Maximum gap near the Fermi level and defect formation energy across point defects in crystals that contain molybdenum

The table lists maximum gap near the Fermi level and defect formation energy for 10 point defects in crystals that contain molybdenum. All values were calculated with rev-vdW-DF2 in VASP.

| crystal | crystal structure | defect | max. gap near the Fermi level (eV) | defect formation energy (eV) |
|---|---|---|---|---|
| W3MoSe8 | P-6m2 | Se vacancy (site 1 of 4), cell of 35 atoms | 0.691 | 3.05 |
| WMoSe4 | P-6m2 | H interstitial, cell of 25 atoms | 0.642 | 1.11 |
| WMoS4 | P-6m2 | S interstitial, cell of 25 atoms | 0.492 | 2.66 |
| WMoTe3S | P3m1 | Mo-on-W antisite, cell of 24 atoms | 0.413 | -0.47 |
| MoSeS | P-6m2 | S interstitial, cell of 25 atoms | 0.367 | 2.18 |
| WMoSe2S2 | P-6m2 | Se vacancy, cell of 23 atoms | 0.366 | 2.72 |
| Mo2TeSe3 | P3m1 | Mo-on-Se antisite (site 2 of 3), cell of 24 atoms | 0.350 | 4.71 |
| W3MoTeSe7 | P3m1 | Se vacancy (site 6 of 7), cell of 35 atoms | 0.320 | 3.08 |
| W2Mo2Te5Se3 | P3m1 | Se vacancy (site 2 of 3), cell of 35 atoms | 0.207 | 3.67 |
| MoTeSe | P-6m2 | Mo-on-Te antisite, cell of 24 atoms | 0.202 | 3.86 |

The maximum gap near the Fermi level and the defect formation energy tend to move in opposite directions. Crystals with a larger maximum gap near the Fermi level mostly have a lower defect formation energy. The Se vacancy in W3MoSe8 goes against this trend. Its maximum gap near the Fermi level is larger than that of the Mo-on-W antisite in WMoTe3S, 0.691 eV against 0.413 eV. Yet its defect formation energy is higher, 3.05 eV against -0.47 eV. At the top of the maximum gap near the Fermi level range is the Se vacancy in W3MoSe8, with 0.691 eV. At the bottom is the Mo-on-Te antisite in MoTeSe, with 0.202 eV.

The defects are neutral. Their energies refer to atoms exchanged with the pure elements.